Shown below are 9 crystals of space group P-6m2 with their transverse speed of sound, elastic constant C12 and Poisson's ratio. All values were calculated with MACE-MPA-0 using MACE 0.3.16.

| crystal | transverse speed of sound (km/s) | C12 (GPa) | Poisson's ratio |
|---|---|---|---|
| VCrMo2N4 | 4.84 | 270.8 | 0.29 |
| Sc2AlGaO6 | 4.56 | 135.5 | 0.28 |
| Sc2AlInO6 | 3.75 | 154.9 | 0.33 |
| Sc2InCuO4 | 3.26 | 73.7 | 0.32 |
| CoRu2Mo | 3.12 | 216.0 | 0.33 |
| Co5Pd3 | 2.62 | 147.8 | 0.33 |
| Lu2ScGaS6 | 2.18 | 71.3 | 0.37 |
| Y4P2Se3 | 1.88 | 56.0 | 0.37 |
| LiZn7 | 1.64 | 47.8 | 0.36 |

As a rule, a higher Poisson's ratio goes with a lower transverse speed of sound, though the pattern is not strict. One counterexample is Lu2ScGaS6, whose Poisson's ratio of 0.37 is higher than that of LiZn7 (0.36), although its transverse speed of sound, 2.18 km/s, is higher than the 1.64 km/s of LiZn7. On average, the transverse speed of sound is 3.86 km/s for the 3 crystals that contain oxygen and 2.71 km/s for the rest.